Calculated values for films with (11-20) faces that contain nitrogen, density of states near the Fermi level, surface energy and work function

This memo covers 9 films with (11-20) faces that contain nitrogen. Their density of states near the Fermi level, surface energy and work function come from PBE calculations run in VASP and are given in the table that follows.

| crystal | crystal structure | film | DOS within 0.2 eV of the Fermi level (states/eV per atom) | surface energy (J/m²) | work function (eV) |
|---|---|---|---|---|---|
| Zr4C3N(11-20) | R-3m | 6.6 Å | 0.365 | 3.01 | 3.030 |
| Hf4N3(11-20) | R3m | 4.8 Å | 0.684 | 2.34 | 3.453 |
| Ta6C2N(11-20) | P312 | 10.8 Å | 0.576 | 3.43 | 3.650 |
| TaNb3N4(11-20) | P-6m2 | 6.0 Å | 0.640 | 2.47 | 3.861 |
| HfTaNb2N4(11-20) | P3m1 | 4.5 Å | 0.714 | 2.36 | 3.963 |
| TaW2MoN4(11-20) | P3m1 | 4.3 Å | 0.469 | 2.40 | 3.996 |
| NbN(11-20) | WC type | 10.4 Å | 0.477 | 2.85 | 4.059 |
| TiSiN2(11-20) | R-3m | 5.6 Å | 0.636 | 2.16 | 4.088 |
| WMoN2(11-20) | P6_3/mmc | 7.2 Å | 0.586 | 2.38 | 4.441 |

The table shows an inverse tendency between surface energy and density of states near the Fermi level. A higher surface energy mostly comes with a lower density of states near the Fermi level. A counterexample: Ta6C2N(11-20) (surface energy 3.43 J/m², density of states near the Fermi level 0.576 states/eV per atom) and TaW2MoN4(11-20) (surface energy 2.40 J/m², density of states near the Fermi level 0.469 states/eV per atom). The surface energy of Ta6C2N(11-20) is higher, yet its density of states near the Fermi level is higher. With almost equal surface energy, 2.36 J/m² for HfTaNb2N4(11-20) and 2.40 J/m² for TaW2MoN4(11-20), the two crystals still differ clearly in density of states near the Fermi level, at 0.714 states/eV per atom and 0.469 states/eV per atom. Of the crystals listed, HfTaNb2N4(11-20) has the highest density of states near the Fermi level (0.714 states/eV per atom) and Zr4C3N(11-20) has the lowest density of states near the Fermi level (0.365 states/eV per atom).